For 8 crystals with the hcp structure, the mean nearest-neighbour distance, Fermi velocity, density of states near the Fermi level and lattice parameter c given below were calculated with r2SCAN+rVV10 in VASP.

| crystal | mean nearest-neighbour distance (Å) | mean Fermi velocity (×10⁵ m/s) | DOS within 0.2 eV of the Fermi level (states/eV per atom) | c (Å) |
|---|---|---|---|---|
| Zn | 2.6140 | 15.26 | 0.2 | 4.80 |
| Cd | 2.9497 | 15.06 | 0.2 | 5.70 |
| Au | 2.8776 | 13.87 | 0.3 | 4.85 |
| Mg | 3.1526 | 10.12 | 0.3 | 5.13 |
| Co | 2.4541 | 3.91 | 0.8 | 4.00 |
| Li | 3.0696 | 8.44 | 0.5 | 5.15 |
| Os | 2.6751 | 8.17 | 0.6 | 4.32 |
| Cu | 2.5220 | 10.50 | 0.3 | 4.12 |

Mg has the largest mean nearest-neighbour distance in the table, at 3.1526 Å, and Co the smallest, at 2.4541 Å. Ordered by mean nearest-neighbour distance, the crystals fall roughly into the same order of lattice parameter c. One departure from this trend concerns Mg and Cd. Although the mean nearest-neighbour distance of Mg is larger (3.1526 Å versus 2.9497 Å), its lattice parameter c is smaller (5.13 Å versus 5.70 Å).